### Results for point defects in crystals that contain zirconium: distance to the site's neighbours and change in volume per atom

For 9 point defects in crystals that contain zirconium, the distance to the site's neighbours and change in volume per atom were calculated with PBE+D3(BJ) using VASP. The results are tabulated below.

| crystal | crystal structure | defect | mean distance to neighbours (Å) | change in volume (%) |
|---|---|---|---|---|
| ZrTeSe | P-6m2 | 12.5% As | 2.624 | 1.0 |
| ZrTiSn2S8 | P3m1 | 4.17% P | 2.468 | -1.0 |
| Zr2SeS3 | P3m1 | 8.33% As | 2.661 | -0.6 |
| ZrHfTe2S2 | P3m1 | 25% I | 2.938 | 0.3 |
| ZrHf3S8 | C2/m | 12.5% Br | 2.757 | 1.4 |
| ZrHfSnS6 | P3m1 | Se-doped, cell of 36 atoms | 2.678 | 0.7 |
| ZrSeS | P3m1 | Bi-doped, cell of 27 atoms | 3.074 | 0.5 |
| ZrHfSe2S2 | P3m1 | N-doped, +1% biaxial strain in the (0001) plane, cell of 24 atoms | 2.069 | -1.5 |
| ZrSnSe3S | Cm | Nb-doped, cell of 36 atoms | 2.573 | -1.4 |

At the top of the range for distance to the site's neighbours stood Bi-doped ZrSeS with 3.074 Å, and at the bottom stood N-doped ZrHfSe2S2 with 2.069 Å. Crystals with a larger distance to the site's neighbours mostly had a larger change in volume per atom as well. ZrHfTe2S2 with 25% I and ZrTeSe with 12.5% As were one exception. Although ZrHfTe2S2 with 25% I had the larger distance to the site's neighbours (2.938 Å, against 2.624 Å for ZrTeSe with 12.5% As), its change in volume per atom of 0.3 % was smaller than the 1.0 % of ZrTeSe with 12.5% As. Similar distance to the site's neighbours did not mean similar change in volume per atom here. For Zr2SeS3 with 8.33% As and Se-doped ZrHfSnS6 the distance to the site's neighbours was 2.661 Å and 2.678 Å, while the change in volume per atom was -0.6 % and 0.7 %.